The volume per atom, Young's modulus, transverse speed of sound and Poisson's ratio of 10 crystals that contain silicon are tabulated below. I obtained them from calculations with PBEsol, carried out in the unnamed code.

| crystal | structure | volume per atom (Å³) | Young's modulus (GPa) | transverse speed of sound (km/s) | Poisson's ratio |
|---|---|---|---|---|---|
| Hf3TaSiC | Aem2 | 15.66 | 298.77 | 3.02 | 0.226 |
| ZrSi2N3 | P-3m1 | 9.24 | 406.12 | 5.40 | 0.228 |
| Ti2RuSi2 | P4/mbm | 14.28 | 269.90 | 4.27 | 0.258 |
| SiGe6Sn4C | Cm | 23.79 | 91.43 | 2.56 | 0.262 |
| LiIr2Si | Heusler | 11.92 | 352.69 | 3.09 | 0.268 |
| ThRu3Si2 | P6/mmm | 16.09 | 250.37 | 3.07 | 0.302 |
| Ni2SiGe | Pmm2 | 12.05 | 168.87 | 2.90 | 0.337 |
| ZnAu2SiSe2S2 | C2 | 21.62 | 50.89 | 1.67 | 0.342 |
| MgZn3SiSnO8 | R3m | 10.58 | 146.96 | 3.12 | 0.356 |
| Zn2Si | antifluorite | 16.39 | 66.49 | 2.13 | 0.366 |

No crystal in the table exceeds ZrSi2N3 in Young's modulus (406.12 GPa), and none falls below ZnAu2SiSe2S2 (50.89 GPa). Sorting the table by transverse speed of sound puts most crystals in a similar order by Young's modulus, so a higher transverse speed of sound usually means a higher Young's modulus.

One exception is MgZn3SiSnO8: its transverse speed of sound is higher than that of Hf3TaSiC (3.12 km/s against 3.02 km/s), yet its Young's modulus is lower (146.96 GPa against 298.77 GPa). Taking only the 3 crystals that contain zinc, I get a mean Young's modulus of 88.11 GPa, compared with 262.59 GPa for all other entries.